### Calculated density of states near the Fermi level, volume per atom and Fermi velocity of crystals of space group R3m

The table below lists the density of states near the Fermi level, volume per atom and Fermi velocity of 19 crystals of space group R3m, which we calculate with rVV10 in the unnamed code.

| crystal | DOS within 0.2 eV of the Fermi level (states/eV per atom) | volume per atom (Å³) | mean Fermi velocity (×10⁵ m/s) |
|---|---|---|---|
| ZrSe2 | 0.601 | 25.9 | 1.4 |
| GaInAsN | 0.242 | 19.3 | 8.4 |
| ReSeS | 0.926 | 19.5 | 2.6 |
| SiSnPbC | 0.399 | 20.7 | 7.6 |
| TaSe2 | 0.846 | 22.9 | 2.5 |
| YSnPBr | 0.717 | 28.9 | 2.9 |
| LuSnPBr | 0.605 | 28.1 | 2.4 |
| NbSe2 | 0.995 | 22.8 | 2.2 |
| HgSnTeSe | 0.431 | 28.9 | 6.9 |
| TiSe2 | 0.716 | 22.7 | 1.5 |
| ReTeS | 0.872 | 21.8 | 2.6 |
| CdSnTeSe | 0.147 | 28.8 | 4.6 |
| ZrGeSnC | 0.390 | 22.1 | 6.7 |
| TiGeSnC | 0.654 | 20.2 | 4.4 |
| TaSnPbC | 0.484 | 23.5 | 6.4 |
| NbO2 | 0.824 | 12.6 | 2.1 |
| NbSnPbC | 0.511 | 23.6 | 6.3 |
| TaS2 | 0.819 | 20.0 | 2.5 |
| NbTe2 | 1.030 | 28.0 | 2.4 |

The density of states near the Fermi level does not follow the volume per atom in any clear way here. A mean volume per atom of 26.9 Å³ holds for the 4 crystals that contain tellurium, against 22.2 Å³ for the remaining ones. ReTeS and ZrGeSnC show that a similar volume per atom (21.8 Å³ and 22.1 Å³) can go with clearly different densities of states near the Fermi level (0.872 states/eV per atom and 0.390 states/eV per atom).